Here are 6 point defects in crystals that contain carbon. The maximum atomic spin moment and gap between filled and empty levels in each row come from PW91 calculations run in SIESTA. The crystal structures were relaxed beforehand with PBEsol, a different method from the one used here.

| crystal | crystal structure | defect | max. spin moment of an atom (μB) | gap between filled and empty levels (eV) |
|---|---|---|---|---|
| NiCO3 | R-3c | Au-doped, cell of 40 atoms | 1.542 | 0.00 |
| KSrCO3F | P-6m2 | P-doped, cell of 42 atoms | 0.714 | 0.75 |
| CsBC7 | Amm2 | B vacancy, cell of 35 atoms | 0.453 | 0.55 |
| C | – | P-doped, sheet, cell of 32 atoms | 0.172 | 0.16 |
| CO2 | P3_121 | Ga-doped, cell of 27 atoms | 0.131 | 0.00 |
| LiC | Immm | Al-doped, cell of 32 atoms | 0.124 | 0.09 |

The gap between filled and empty levels and the maximum atomic spin moment vary here without any clear connection. The maximum atomic spin moment ranges from 0.124 μB for Al-doped LiC up to 1.542 μB for Au-doped NiCO3. The 3 crystals that contain oxygen have a mean maximum atomic spin moment of 0.796 μB. The others average 0.250 μB.